Calculated minimum direct gap, mean nearest-neighbour distance and density for crystals that contain hydrogen

The values of minimum direct gap, mean nearest-neighbour distance and density below were calculated, not measured. They cover 9 crystals that contain hydrogen and were obtained with vdW-DF-C09 in SIESTA 5.4.2.

| crystal | minimum direct gap (eV) | mean nearest-neighbour distance (Å) | density (g/cm³) |
|---|---|---|---|
| LiH2N (P-42_1m) | 3.797 | 1.32 | 1.3 |
| LiH2N (P4_2/ncm) | 3.414 | 1.32 | 1.4 |
| MgH2 (rutile) | 4.542 | 1.94 | 1.4 |
| Na2SnH6O6 (R-3) | 3.270 | 1.25 | 3.2 |
| KV2HO6 (R3) | 2.211 | 1.73 | 3.2 |
| SrH2 (Pnma) | 3.845 | 2.46 | 3.4 |
| SrGaGeH (P3m1) | 0.345 | 2.13 | 5.1 |
| RbTlH2 (P4/mmm) | 1.128 | 2.96 | 6.0 |
| PbH2 (Pnma) | 0.844 | 2.02 | 7.3 |

The minimum direct gap and the density tend to move in opposite directions. One exception involves SrH2 and LiH2N (P4_2/ncm). Of the two, SrH2 has the larger minimum direct gap, 3.845 eV to 3.414 eV. Its density, at 3.4 g/cm³, is higher than the 1.4 g/cm³ of LiH2N (P4_2/ncm). Of all entries, PbH2 has the highest density (7.3 g/cm³). LiH2N (P-42_1m) has the lowest (1.3 g/cm³).